## Effective electron masses across a set of crystals of space group P-3m1

The workflow computed effective electron masses for 6 crystals of space group P-3m1. It used r2SCAN+D3(BJ) as the method and GPAW 26.7.0 as the program. The results are collected in the following table. The structures used here come from a prior relaxation with PBE+D3(BJ). The mean atomic mass is fixed by the composition. The calculations play no part in it.

| crystal | electron mass (mₑ) | mean atomic mass (u) |
|---|---|---|
| Li2MgO2 | 0.5 | 14.0 |
| GaInSe2 | 0.1 | 85.6 |
| Sn2Se3S | 0.3 | 84.4 |
| MgB2Cl8 | 0.7 | 30.0 |
| In2SeS | 0.1 | 85.2 |
| MgB2F8 | 0.6 | 18.0 |

Crystals with a higher mean atomic mass mostly have a smaller effective electron mass. MgB2Cl8 and Li2MgO2 are an example of an exception. Although the mean atomic mass of MgB2Cl8 is higher, at 30.0 u against 14.0 u, its effective electron mass is larger, at 0.7 mₑ against 0.5 mₑ. The 3 crystals that contain selenium have a mean effective electron mass of 0.2 mₑ. The other crystals have a mean effective electron mass of 0.6 mₑ.